For 8 films that contain fluorine, the ionisation energy, minimum direct gap and electron affinity listed here were obtained from calculations with LDA, carried out in GPAW 26.7.0. All structures used here were first relaxed with PBE.

| crystal | crystal structure | film | ionisation energy (eV) | minimum direct gap (eV) | electron affinity (eV) |
|---|---|---|---|---|---|
| SnF2(001) | P4_12_12 | 10.6 Å | 5.659 | 3.118 | 2.5 |
| Al4As3F3(010) | Cm | 7.9 Å | 5.747 | 1.768 | 4.0 |
| PbF2(111) | fluorite | 6.9 Å | 6.652 | 4.362 | 2.4 |
| LiAgF2(110) | Pmn2_1 | 8.5 Å | 6.810 | 1.684 | 5.2 |
| RbAlF4(100) | P4/mbm | 10.4 Å | 7.546 | 5.645 | 1.9 |
| BaClF(100) | P4/nmm | 4.4 Å | 7.604 | 5.516 | 2.2 |
| SrCa2Br2F4(110) | – | 10 Å, Br at the surface | 7.752 | 3.889 | 3.9 |
| KAlF4(100) | I-4m2 | 7.3 Å | 9.382 | 6.197 | 3.2 |

In general, a larger minimum direct gap is accompanied by a smaller electron affinity, though the relation is not strict. The tendency does not hold for KAlF4(100) and PbF2(111). With a minimum direct gap of 6.197 eV, KAlF4(100) lies above PbF2(111) at 4.362 eV, yet the electron affinity of KAlF4(100) is larger, with 3.2 eV against 2.4 eV. At the upper end of the range in minimum direct gap stands KAlF4(100), with 6.197 eV. At the lower end stands LiAgF2(110), with 1.684 eV.